Table of formation energy, elastic constant C12 and elastic constant C33 for crystals that contain nitrogen

The formation energy, elastic constant C12 and elastic constant C33 of 9 crystals that contain nitrogen are tabulated below. I obtained them from calculations with SevenNet-l3i5, carried out in SevenNet 0.13.0.

```
crystal	formation energy (eV/atom)	C12 (GPa)	C33 (GPa)
Cu2BrN (P-4m2)	0.33	70.52	144.7
CdSiN2 (P3m1)	-0.12	89.98	320.0
AlIn3N4 (P3m1)	-0.23	107.15	248.3
ZnSiN2 (R-3m)	-0.34	212.59	428.3
ScGaInN3 (P3m1)	-0.52	159.31	326.3
NbMoN2 (P3m1)	-0.70	257.42	680.1
Y2Hf2InN5 (R-3m)	-1.40	112.46	167.2
Ti4VCN4 (R3m)	-1.44	189.67	450.2
HfTi4V2N7 (R3m)	-1.55	256.27	445.8
```

No crystal in the table exceeds NbMoN2 in elastic constant C12 (257.42 GPa), and none falls below Cu2BrN (70.52 GPa). Crystals with a higher elastic constant C33 tend to have a higher elastic constant C12 as well, though not in every case. Not every crystal fits. Compared with Y2Hf2InN5, CdSiN2 has a higher elastic constant C33 (320.0 GPa versus 167.2 GPa) but a lower elastic constant C12 (89.98 GPa versus 112.46 GPa).